Mean nearest-neighbour distance and density in a set of crystals of space group P6_3/mmc

Below are mean nearest-neighbour distance and density for 11 crystals of space group P6_3/mmc. They come from calculations with PBEsol, carried out in the unnamed plane-wave code. The mean atomic mass is fixed by the formula and is not an output of the calculations.

```
crystal  mean atomic mass (u)  mean nearest-neighbour distance (Å)  density (g/cm³)
HfPd3                     124                                2.777            13.35
RbBa3                     124                                4.379             3.22
GaInTe3                   113                                2.803             5.99
LaCuSn                    107                                2.849             7.38
NbRu3                      99                                2.689            11.51
BaAgP                      92                                2.832             6.11
Zr2InN                     78                                2.465             7.58
Sc2In                      68                                2.954             5.09
ZrMn2                      67                                2.556             8.07
Nb2PC                      57                                2.297             7.13
Na3Sb                      48                                3.105             2.74
```

The mean nearest-neighbour distance is largest for RbBa3, with 4.379 Å, and smallest for Nb2PC, with 2.297 Å. On the whole, the mean nearest-neighbour distance falls as the density rises: where the density is higher, the mean nearest-neighbour distance is mostly smaller.

For HfPd3 and Nb2PC the order is different: HfPd3 has the higher density (13.35 g/cm³ versus 7.13 g/cm³), while its mean nearest-neighbour distance (2.777 Å) is larger than that of Nb2PC (2.297 Å). Comparing LaCuSn with GaInTe3 gives one more exception. The mean nearest-neighbour distance of LaCuSn is larger than that of GaInTe3 (2.849 Å and 2.803 Å), even though LaCuSn has the higher density (7.38 g/cm³ and 5.99 g/cm³).